## The density of states near the Fermi level and volume per atom of crystals of space group P-6m2

The table collects calculated density of states near the Fermi level and volume per atom for 18 crystals of space group P-6m2. The method was LDA, and the program SIESTA. It should be borne in mind that such calculations say nothing about whether each of these crystals can be prepared. Some are known only on paper.

| crystal | DOS within 0.2 eV of the Fermi level (states/eV per atom) | volume per atom (Å³) |
|---|---|---|
| VReS4 | 0.8 | 15.73 |
| MgSiN2 | 0.5 | 12.64 |
| TiTaSi2 | 0.4 | 14.82 |
| ZrReTe2S2 | 0.9 | 21.82 |
| Al2CuAg | 0.3 | 14.29 |
| WPF | 0.9 | 14.15 |
| Cu3Sn | 0.3 | 14.41 |
| NbSbS4 | 0.7 | 19.50 |
| VInP2Br2 | 0.5 | 21.84 |
| ZrTiMoC | 0.9 | 14.23 |
| Pt3Ru3W2 | 0.6 | 14.15 |
| VMoN2 | 0.5 | 9.03 |
| ReMoSe4 | 0.6 | 19.23 |
| ReMoS4 | 0.5 | 16.47 |
| MgSnTeSe | 0.6 | 34.57 |
| NbBi2SbBr2 | 0.5 | 25.25 |
| GaInN2 | 0.0 | 12.97 |
| NbSnS4 | 0.5 | 19.36 |

Looking down the column for volume per atom, we find the largest value for MgSnTeSe (34.57 Å³) and the smallest for VMoN2 (9.03 Å³). Ordering the crystals by volume per atom does not bring any evident order to their density of states near the Fermi level. The 3 crystals that contain nitrogen have a mean volume per atom of 11.55 Å³, the others one of 18.65 Å³.